Band gaps of crystals of space group P6_3/mmc that contain oxygen

I ran rSCAN calculations in VASP for 11 crystals of space group P6_3/mmc that contain oxygen and collected their band gaps in the table below. All structures used here had already been relaxed with PBE. The mean atomic mass in the table is not a calculated result. It follows directly from the chemical formula.

| crystal | band gap (eV) | mean atomic mass (u) |
|---|---|---|
| YMnO3 | 0.00 | 38.37 |
| BaMnO3 | 1.26 | 48.05 |
| SnO2 | 2.02 | 50.24 |
| ScGaO3 | 3.23 | 32.54 |
| SiO2 | 5.97 | 20.03 |
| BaTiO3 | 2.02 | 46.64 |
| LiO | 2.58 | 11.47 |
| ScInO3 | 2.40 | 41.55 |
| GeO2 | 3.30 | 34.88 |
| YTiO3 | 0.00 | 36.95 |
| BaReO3 | 0.00 | 74.31 |

I see a steady decrease of the band gap in SiO2 5.97 eV, GeO2 3.30 eV, SnO2 2.02 eV, where one element moves down its group from one crystal to the next. The data show an inverse link between band gap and mean atomic mass, although some crystals may not follow it.

I find that SnO2 and YMnO3 break the tendency. SnO2 has the larger band gap (2.02 eV to 0.00 eV), while its mean atomic mass, 50.24 u, is higher than that of YMnO3, 38.37 u. BaTiO3 and YTiO3 do not follow the tendency either. With 2.02 eV against 0.00 eV, BaTiO3 has the larger band gap, but its mean atomic mass is higher, at 46.64 u compared with 36.95 u for YTiO3.